## Calculated elastic constant C44 and elastic constant C11 for crystals of space group Pm-3m that contain carbon

The table lists the elastic constant C44 and elastic constant C11 of 10 crystals of space group Pm-3m that contain carbon, calculated with PBE in VASP.

| crystal | C44 (GPa) | C11 (GPa) |
|---|---|---|
| Ti3TaC4 | 183.2 | 550.52 |
| Ti4CN3 | 183.1 | 592.10 |
| Ta4C3N | 153.7 | 748.45 |
| V4CN3 | 151.8 | 589.09 |
| TaMo3C4 | 133.0 | 663.04 |
| HgRu3C | 82.1 | 433.41 |
| Sc3AlC | 79.6 | 220.54 |
| AlNi3C | 51.8 | 369.65 |
| MgNi3C | 37.7 | 316.37 |
| Ni3PbC | 27.9 | 247.60 |

Most crystals with a higher elastic constant C44 also have a higher elastic constant C11, with some exceptions. The trend does not always hold. Ti3TaC4 has a higher elastic constant C44 than TaMo3C4 (183.2 GPa against 133.0 GPa), yet its elastic constant C11 is lower: 550.52 GPa compared with 663.04 GPa. A further case is Sc3AlC against MgNi3C. Although Sc3AlC has the higher elastic constant C44 (79.6 GPa versus 37.7 GPa), its elastic constant C11 is lower, at 220.54 GPa compared with 316.37 GPa for MgNi3C. At 748.45 GPa, the elastic constant C11 of Ta4C3N is the highest in the table. At 220.54 GPa, that of Sc3AlC is the lowest.